## Values of change in volume per atom and substitution energy for aluminium-doped crystals

Calculations with PET-OMAD-S in UPET yield the change in volume per atom and substitution energy of the 12 aluminium-doped crystals in the table.

```
crystal	crystal structure	defect	change in volume (%)	substitution energy (eV)
Ru2B3	P6_3/mmc	Al-doped, cell of 40 atoms	2.49	1.46
SiGe3	R-3m	Al-doped, cell of 32 atoms	0.71	0.30
Ti7PtSi8	Pm	Al-doped, cell of 32 atoms	0.71	0.41
HfSiC2	R3m	Al-doped, cell of 48 atoms	0.53	0.67
Si5Sn	P3m1	Al-doped, cell of 36 atoms	0.31	0.43
Ge3Sn	P3m1	Al-doped, cell of 36 atoms	0.10	0.48
Rh	fcc	Al-doped, cell of 27 atoms	0.00	-1.74
MgZnO2	C2	Al-doped, cell of 36 atoms	-0.06	-2.67
W	bcc	Al-doped, cell of 32 atoms	-0.28	0.20
Cd4Te3Se	Pm	Al-doped, cell of 32 atoms	-0.67	0.14
Sn4As3P	Pm-3m	Al-doped, cell of 32 atoms	-1.31	-0.13
GaInAu	half-Heusler	Al-doped, cell of 24 atoms	-1.82	-0.37
```

At the extremes of change in volume per atom stand Al-doped Ru2B3 with 2.49 % and Al-doped GaInAu with -1.82 %. As a tendency, crystals whose substitution energy is higher also have a larger change in volume per atom. The tendency does not hold for Al-doped Ge3Sn and Al-doped SiGe3: the substitution energy of Al-doped Ge3Sn is higher (0.48 eV against 0.30 eV), but its change in volume per atom, 0.10 %, is smaller than that of Al-doped SiGe3, 0.71 %. Al-doped Cd4Te3Se and Al-doped Rh form another exception. Although the substitution energy of Al-doped Cd4Te3Se is higher (0.14 eV against -1.74 eV), its change in volume per atom is smaller (-0.67 % against 0.00 %).

Defect energies are given for neutral defects, with atoms exchanged with the pure elements.